Calculated lattice parameter a and band gap for crystals of space group I-4 that contain sulfur

The lattice parameter a and band gap shown here were obtained from PBEsol calculations in ABINIT for 7 crystals of space group I-4 that contain sulfur. Band gaps calculated with PBEsol are usually smaller than measured ones.

| crystal | a (Å) | band gap (eV) |
|---|---|---|
| Al2CdS4 | 5.52 | 2.8 |
| VAlS4 | 5.26 | 0.6 |
| Ga2HgS4 | 5.52 | 1.6 |
| Al2HgS4 | 5.51 | 2.1 |
| SiSnS4 | 5.68 | 2.1 |
| SiPbS4 | 5.72 | 0.8 |
| SiGeS4 | 5.56 | 2.2 |

The band gap and the lattice parameter a did not appear to be related in any clear way. The 3 crystals that contain silicon had a mean lattice parameter a of 5.65 Å, while the mean for the remaining crystals was 5.45 Å.